For this exercise we take 11 point defects in crystals that contain silicon and tabulate their distance to the site's neighbours, change in volume per atom and maximum gap near the Fermi level, values that were calculated with r2SCAN using VASP.

```
crystal    crystal structure                                                               defect  mean distance to neighbours (Å)  change in volume (%)  max. gap near the Fermi level (eV)
SiO2                   I-42d                                            F-doped, cell of 24 atoms                            1.877                   4.3                                4.82
SiGe2                  I-4m2                                           Bi-doped, cell of 30 atoms                            2.705                   2.5                                0.65
Si6SnC7                  R3m                                                             16.7% Ga                            2.017                   2.5                                0.72
Si11Ge                  Pmm2                                           Mg-doped, cell of 24 atoms                            2.766                   2.1                                0.45
SrSiO3                   P-1                                            H-doped, cell of 30 atoms                            1.505                   2.1                                5.18
AlAgSiO4                 I-4                                           Ge-doped, cell of 35 atoms                            1.765                   2.0                                2.46
Si2SnN4                   Pm                                           Cr-doped, cell of 28 atoms                            1.828                   1.7                                0.79
Cu2HgSiS4             Pmn2_1                                           In-doped, cell of 32 atoms                            2.648                   0.9                                0.46
SiGe3O8                 Pmmm                                           Ga-doped, cell of 36 atoms                            1.922                   0.9                                3.20
Si7Ge                  P-42m  Ga-doped, +2.4% biaxial strain in the (001) plane, cell of 32 atoms                            2.421                   0.1                                0.30
SiC                      R3m                                                              14.3% N                            1.892                  -1.2                                1.43
```

Broadly speaking, the crystals with a larger maximum gap near the Fermi level are those with a smaller distance to the site's neighbours, though the link is a tendency rather than a rule. Ga-doped SiGe3O8 and Cr-doped Si2SnN4 go against this tendency. Ga-doped SiGe3O8 has the larger maximum gap near the Fermi level (3.20 eV against 0.79 eV), yet its distance to the site's neighbours is larger: 1.922 Å against 1.828 Å.

Among the crystals, 4 contain oxygen. Their mean maximum gap near the Fermi level is 3.92 eV, against 0.69 eV for the others. The maximum gap near the Fermi level is largest for H-doped SrSiO3, at 5.18 eV, and smallest for Ga-doped Si7Ge, at 0.30 eV.